**Table: volume per atom and density for crystals of space group Cc**

For 12 crystals of space group Cc, the volume per atom and density were computed with MACE-MPA-0+D3(BJ) in MACE. The table shows them. For completeness: the mean atomic mass is derived from the formula alone.

| crystal | volume per atom (Å³) | density (g/cm³) | mean atomic mass (u) |
|---|---|---|---|
| InP3O9 | 13.440 | 3.343 | 27.1 |
| Na4SnO3 | 16.402 | 3.273 | 32.3 |
| SiGeN2O | 12.871 | 3.734 | 28.9 |
| B3SbP2 | 13.433 | 4.453 | 36.0 |
| Cu2GeS3 | 17.836 | 4.591 | 49.3 |
| ZnSnSbP | 26.241 | 5.329 | 84.2 |
| InAgTeS | 28.544 | 5.561 | 95.6 |
| Cu2GeSe3 | 21.199 | 5.700 | 72.8 |
| AlIn2P3 | 23.851 | 4.056 | 58.3 |
| Al3SbP2 | 22.597 | 3.241 | 44.1 |
| AlIn2Sb3 | 32.572 | 5.284 | 103.7 |
| Al2S3 | 21.186 | 2.354 | 30.0 |

Cu2GeSe3 has the highest density in the table (5.700 g/cm³). The lowest density belongs to Al2S3 (2.354 g/cm³). As a tendency, a higher mean atomic mass goes with a higher density.

Compare Al3SbP2 with SiGeN2O: mean atomic mass 44.1 u against 28.9 u, density 3.241 g/cm³ against 3.734 g/cm³. The mean atomic mass of Al3SbP2 is higher, and still its density is lower. The heavier atoms of Al3SbP2 are outweighed by the room they take up: 22.597 Å³ per atom, against 12.871 Å³ for SiGeN2O. Because density is mean atomic mass divided by volume per atom, Al3SbP2 ends up the less dense crystal. Averaged over the 3 crystals that contain oxygen, the density is 3.450 g/cm³, against 4.508 g/cm³ for the rest.